A look at crystals of space group R3m through their minimum direct gaps

None of the numbers in this table were measured. They are the minimum direct gaps of 18 crystals of space group R3m, computed with r2SCAN+D4 in VASP 6.6.1. The crystal structures used here had been relaxed beforehand with a different method, PBEsol. The mean atomic mass in the table is not a result of the calculations. It follows directly from the chemical formula.

| crystal | minimum direct gap (eV) | mean atomic mass (u) |
|---|---|---|
| Bi3Sb5 | 0.170 | 154.47 |
| Cd4HgTe5 | 0.669 | 128.82 |
| Cd4HgSe5 | 0.515 | 104.51 |
| MgZnTe2 | 1.928 | 86.22 |
| Zn2Cd5Se6S | 1.168 | 85.62 |
| CuSbSeO | 1.188 | 70.07 |
| KLaBrN | 2.842 | 67.98 |
| GaAlAs2 | 1.467 | 61.64 |
| Ga2AsP | 1.287 | 61.34 |
| NaSbSeO | 2.046 | 59.93 |
| Zn5TeS4 | 0.671 | 58.27 |
| Zn5SeS4 | 2.239 | 53.41 |
| AlInCdO4 | 1.605 | 45.46 |
| Al2GaInP4 | 1.743 | 45.30 |
| Al2AsP | 2.577 | 39.96 |
| GaAlN2 | 3.186 | 31.18 |
| Mg3Al2O6 | 4.461 | 20.26 |
| AlBN2 | 4.529 | 16.45 |

As a rule of thumb, the mean atomic mass runs against the minimum direct gap here. A crystal whose minimum direct gap is larger mostly has a mean atomic mass that is lower. Compare MgZnTe2 and Zn5TeS4: the minimum direct gap is larger for MgZnTe2 (1.928 eV, against 0.671 eV), while the mean atomic mass is higher (86.22 u, against 58.27 u). The 3 crystals that contain nitrogen have a mean minimum direct gap of 3.519 eV, while the rest average 1.582 eV.